Calculated change in volume per atom and substitution energy for a set of iodine-doped crystals

Calculations with VASP 6.6.1 at the r2SCAN level supply the change in volume per atom and substitution energy of the 14 iodine-doped crystals assembled in the table.

```
crystal       crystal structure                     defect  change in volume (%)  substitution energy (eV)
KCu4S3                   P4/mmm  I-doped, cell of 32 atoms                 4.507                     0.150
Cd3Hg3Te4Se2                 Cm  I-doped, cell of 24 atoms                 4.229                     0.538
ZnCdSeS                    P3m1  I-doped, cell of 36 atoms                 4.030                     1.483
PdTeSe                     P3m1  I-doped, cell of 27 atoms                 3.719                     0.385
Zn2Cd4Se3S3                P3m1  I-doped, cell of 36 atoms                 3.430                     1.692
MgSe2                      Pa-3  I-doped, cell of 24 atoms                 2.763                     0.875
GaIn2Te3                  P-3m1  I-doped, cell of 24 atoms                 2.414                    -0.005
AlGaTeS2                   Imm2  I-doped, cell of 30 atoms                 1.903                     1.131
Cd3TeS2                  Cmc2_1  I-doped, cell of 36 atoms                 1.494                     0.855
RbBr                  rock salt  I-doped, cell of 32 atoms                 1.420                     0.554
Cs2AgBiBr6                Fm-3m  I-doped, cell of 30 atoms                 1.363                     0.518
Nb4VSe8                P6_3/mmc  I-doped, cell of 26 atoms                 1.272                     0.663
RuTe2                      Pa-3  I-doped, cell of 24 atoms                 0.297                     0.949
LaTe                  rock salt  I-doped, cell of 32 atoms                 0.062                     1.198
```

I-doped LaTe has the smallest change in volume per atom in the table, 0.062 %, whereas that of I-doped KCu4S3, 4.507 %, is the largest. Within this table, the substitution energy and the change in volume per atom show no clear relation to each other.